### Table of Poisson's ratio, longitudinal speed of sound and density for crystals that contain hafnium

GPAW 26.7.0 was used to calculate Poisson's ratio, longitudinal speed of sound and density at the LDA level for 7 crystals that contain hafnium, and the table reports the values obtained.

```json
[
  {"crystal": "HfSiC2", "structure": "P3m1", "Poisson's ratio": 0.34, "longitudinal speed of sound (km/s)": 5.9, "density (g/cm³)": 7.5},
  {"crystal": "HfPtSi", "structure": "half-Heusler", "Poisson's ratio": 0.32, "longitudinal speed of sound (km/s)": 4.8, "density (g/cm³)": 12.3},
  {"crystal": "HfCo", "structure": "CsCl type", "Poisson's ratio": 0.38, "longitudinal speed of sound (km/s)": 4.4, "density (g/cm³)": 13.5},
  {"crystal": "HfPt", "structure": "CsCl type", "Poisson's ratio": 0.43, "longitudinal speed of sound (km/s)": 3.7, "density (g/cm³)": 17.8},
  {"crystal": "HfNi2", "structure": "cubic Laves", "Poisson's ratio": 0.31, "longitudinal speed of sound (km/s)": 5.2, "density (g/cm³)": 12.7},
  {"crystal": "Hf3NbC4", "structure": "Pm-3m", "Poisson's ratio": 0.20, "longitudinal speed of sound (km/s)": 6.9, "density (g/cm³)": 12.0},
  {"crystal": "ZrHfGe2", "structure": "P4/mmm", "Poisson's ratio": 0.32, "longitudinal speed of sound (km/s)": 4.7, "density (g/cm³)": 9.0}
]
```

Of all entries, HfPt has the highest density, 17.8 g/cm³, and HfSiC2 the lowest, 7.5 g/cm³. Crystals with a higher density mostly have a lower longitudinal speed of sound. The tendency does not hold for HfNi2 compared with ZrHfGe2. Although the density of HfNi2 is higher (12.7 g/cm³ against 9.0 g/cm³), its longitudinal speed of sound, 5.2 km/s, is higher than the 4.7 km/s of ZrHfGe2.